Computed lattice parameter a and lattice parameter b of crystals of space group Pm that contain carbon

The table below lists the lattice parameter a and lattice parameter b of 9 crystals of space group Pm that contain carbon, calculated with AM05 in SIESTA.

| crystal | a (Å) | b (Å) |
|---|---|---|
| SiGe10Sn4C | 7.082 | 4.0679 |
| Ge5Sn2C | 6.952 | 4.0697 |
| HfTa2NbV2C4 | 5.358 | 3.0915 |
| TiTa2NbV2C4 | 5.287 | 3.0544 |
| Ta2NbV2CrC4 | 5.213 | 3.0152 |
| Nb2W3C2N3 | 5.043 | 2.8305 |
| Ta2W3C2N3 | 5.035 | 2.8338 |
| V2W3C2N3 | 4.892 | 2.7549 |
| TiNb5W2C4 | 4.847 | 3.0539 |

Crystals with a larger lattice parameter b generally had a larger lattice parameter a as well. Against the tendency, TiNb5W2C4 shows a larger lattice parameter b than Nb2W3C2N3 (3.0539 Å vs. 2.8305 Å), while its lattice parameter a is smaller (4.847 Å vs. 5.043 Å). The largest lattice parameter b in the table belonged to Ge5Sn2C, at 4.0697 Å, and the smallest to V2W3C2N3, at 2.7549 Å. A mean lattice parameter b of 2.8683 Å was found for the 4 crystals that contain tungsten, compared with 3.4597 Å for the remainder. Down the series V2W3C2N3 2.7549 Å, Nb2W3C2N3 2.8305 Å, Ta2W3C2N3 2.8338 Å, only one element changed, and the lattice parameter b went up with each step.